Mean nearest-neighbour distance and surface energy for films with (11-20) faces that contain tin

The mean nearest-neighbour distance and surface energy given here for 16 films with (11-20) faces that contain tin come from PET-OMAD-S calculations in UPET.

\begin{tabular}{lrrrr}
\hline
crystal & crystal structure & film & mean nearest-neighbour distance (Å) & surface energy (J/m²) \\
\hline
Zr2SnC(11-20) & P6\_3/mmc & 6.7 Å & 2.38 & 2.062 \\
Sn2TeSe(11-20) & R-3m & 8.8 Å & 2.83 & 0.298 \\
CdSnSb2(11-20) & R3m & 4.7 Å & 2.75 & 0.353 \\
Si3SnC4(11-20) & P3m1 & 6.4 Å & 1.85 & 2.106 \\
GeSnTeS(11-20) & R3m & 6.2 Å & 2.58 & 0.458 \\
Si3GeSnC3(11-20) & P3m1 & 8.3 Å & 1.95 & 1.018 \\
Sn2SbBr(11-20) & P-6m2 & 6.4 Å & 2.92 & 0.414 \\
Cu2AgSn(11-20) & P-6m2 & 4.1 Å & 2.50 & 0.989 \\
GeSnPbC(11-20) & R3m & 8.1 Å & 2.30 & 0.667 \\
SnPbTeSe(11-20) & R3m & 4.4 Å & 2.81 & 0.242 \\
CuAuSn2(11-20) & P-3m1 & 8.6 Å & 2.64 & 0.859 \\
Ti2Sn(11-20) & P6\_3/mmc & 4.7 Å & 2.74 & 1.396 \\
SnTeSe(11-20) & P3m1 & 8.3 Å & 2.70 & 0.354 \\
Ag2PdSn(11-20) & P3m1 & 6.1 Å & 2.66 & 0.772 \\
Si2GeSnC2(11-20) & P3m1 & 7.0 Å & 1.98 & 1.069 \\
Ge2SnTe2Se(11-20) & P3m1 & 4.2 Å & 2.69 & 0.242 \\
\hline
\end{tabular}

- The largest mean nearest-neighbour distance belongs to Sn2SbBr(11-20) (2.92 Å), the smallest mean nearest-neighbour distance to Si3SnC4(11-20) (1.85 Å).
- Where the surface energy is higher, the mean nearest-neighbour distance is mostly smaller.
- Ti2Sn(11-20) and GeSnPbC(11-20) run against the tendency. Ti2Sn(11-20) has the higher surface energy, 1.396 J/m² against 0.667 J/m², yet the larger mean nearest-neighbour distance, 2.74 Å against 2.30 Å.
- Another exception concerns Sn2SbBr(11-20), whose surface energy of 0.414 J/m² is higher than the 0.242 J/m² of Ge2SnTe2Se(11-20), but whose mean nearest-neighbour distance of 2.92 Å is larger than the 2.69 Å of Ge2SnTe2Se(11-20).